**Values of density of states near the Fermi level and work function for films with (100) faces that contain silicon**

This table covers 8 films with (100) faces that contain silicon. For each crystal it gives density of states near the Fermi level and work function, as calculated with revPBE in GPAW. Relaxation of the structures was done separately, with PBE.

| crystal | crystal structure | film | DOS within 0.2 eV of the Fermi level (states/eV per atom) | work function (eV) |
|---|---|---|---|---|
| TiSi(100) | Pnma | 13.1 Å | 0.541 | 2.80 |
| WSiGe(100) | I4mm | 6.6 Å | 0.764 | 4.73 |
| TiNiSi2(100) | Pmn2_1 | 7.6 Å | 0.459 | 4.20 |
| Ni4Si3Ge(100) | – | 10 Å, Ge at the surface | 0.436 | 4.55 |
| NiSi(100) | – | 10 Å, Si at the surface | 0.409 | 4.73 |
| CoMoSi(100) | Pnma | 12.1 Å | 0.965 | 4.68 |
| HfIrSi2(100) | Pmn2_1 | 4.0 Å | 0.604 | 4.41 |
| AlNi4Si3(100) | – | 10 Å, Al at the surface | 0.480 | 4.05 |

The density of states near the Fermi level ranges from 0.409 states/eV per atom for NiSi(100) to 0.965 states/eV per atom for CoMoSi(100). The density of states near the Fermi level does not follow the work function in any clear way here. Crystals that contain nickel number 4. Their density of states near the Fermi level averages 0.446 states/eV per atom. The rest average 0.719 states/eV per atom. For NiSi(100) the work function is 4.73 eV, close to the 4.68 eV of CoMoSi(100). The density of states near the Fermi level of NiSi(100), 0.409 states/eV per atom, differs clearly from the 0.965 states/eV per atom of CoMoSi(100).